Using VASP, the work function and mean nearest-neighbour distance of the 9 films that contain germanium collected in this table were computed with PBE.

```
crystal         crystal structure                     film  work function (eV)  mean nearest-neighbour distance (Å)
ZnGeN2(10-10)                R-3m                    5.2 Å               5.277                               1.9349
Ni2SiGe(100)               Pmn2_1                    5.1 Å               4.511                               2.2865
PtRuSiGe(001)                P2_1                   14.8 Å               4.346                               2.3995
NiPdGe2(110)                 Pmm2                    7.3 Å               4.641                               2.4613
PdGe(010)                    Pnma                    5.3 Å               4.478                               2.4941
TiCuGe(100)                  Cmcm                    3.8 Å               4.181                               2.5558
Al4Ni3Ge2(001)                  –  12 Å, Ge at the surface               4.777                               2.5621
EuGe2(11-20)               P6/mmm                    8.8 Å               3.635                               2.7561
Al2GeSn3(010)                   –   8 Å, Al at the surface               3.985                               2.7643
```

Moving to entries with a larger mean nearest-neighbour distance, one usually finds that the work function is smaller. This does not hold for Al4Ni3Ge2(001) compared with PtRuSiGe(001). With a larger mean nearest-neighbour distance, 2.5621 Å versus 2.3995 Å, Al4Ni3Ge2(001) nonetheless has a larger work function, 4.777 eV versus 4.346 eV. At the upper end of the range of mean nearest-neighbour distance lies Al2GeSn3(010) with 2.7643 Å, and at the lower end ZnGeN2(10-10) with 1.9349 Å.